# Calculated density of states near the Fermi level and work function for films with (001) faces

The table lists the density of states near the Fermi level and work function of 6 films with (001) faces, calculated with BLYP in VASP. All calculations use structures previously relaxed with PBE.

| crystal | crystal structure | film | DOS within 0.2 eV of the Fermi level (states/eV per atom) | work function (eV) |
|---|---|---|---|---|
| TiCu(001) | P4/nmm | 11.8 Å | 1.17 | 3.807 |
| Ti2N(001) | I4_1/amd | 11.1 Å | 0.65 | 3.214 |
| TiSi2(001) | Fddd | 10.7 Å | 0.64 | 3.357 |
| CrTe(001) | rock salt | 14.3 Å | 0.52 | 3.861 |
| ScBN2(001) | C2/m | 9.9 Å | 0.13 | 4.109 |
| ScP(001) | rock salt | 15.9 Å | 0.11 | 4.155 |

As the density of states near the Fermi level increases, the work function mostly decreases. The tendency fails for TiCu(001) and Ti2N(001). Although TiCu(001) has the higher density of states near the Fermi level, 1.17 states/eV per atom against 0.65 states/eV per atom, its work function of 3.807 eV is larger than the 3.214 eV of Ti2N(001). Split by whether they contain titanium, the crystals differ in mean density of states near the Fermi level: 0.82 states/eV per atom for those 3, 0.25 states/eV per atom for the others.